Below are density of states near the Fermi level and work function for 7 films that contain molybdenum. All numbers come from our own LDA calculations in CP2K 2026.2. The structures come from an earlier relaxation with PBE, a different method from the one used here.

```
crystal       crystal structure    film  DOS within 0.2 eV of the Fermi level (states/eV per atom)  work function (eV)
MoO2(001)              P4_2/mnm   6.4 Å                                                      0.276                5.14
VMoN2(10-10)           P6_3/mmc   4.8 Å                                                      0.574                5.10
MoSiGe(100)                I4mm   8.2 Å                                                      0.660                4.98
MoP(11-20)              WC type   6.5 Å                                                      0.793                4.97
AgMo4(010)                 Fmmm   8.8 Å                                                      0.868                4.95
TiMo2(010)                 Fmmm  11.4 Å                                                      1.082                4.93
TiMoN(100)                I-4m2   8.5 Å                                                      0.757                4.08
```

The table shows the density of states near the Fermi level mostly running against the work function: larger work function, lower density of states near the Fermi level. Compare AgMo4(010) with TiMoN(100): the work function of AgMo4(010) is larger (4.95 eV against 4.08 eV), and still its density of states near the Fermi level is higher, at 0.868 states/eV per atom against 0.757 states/eV per atom. Among these crystals, MoO2(001) shows the largest work function (5.14 eV), while TiMoN(100) shows the smallest (4.08 eV).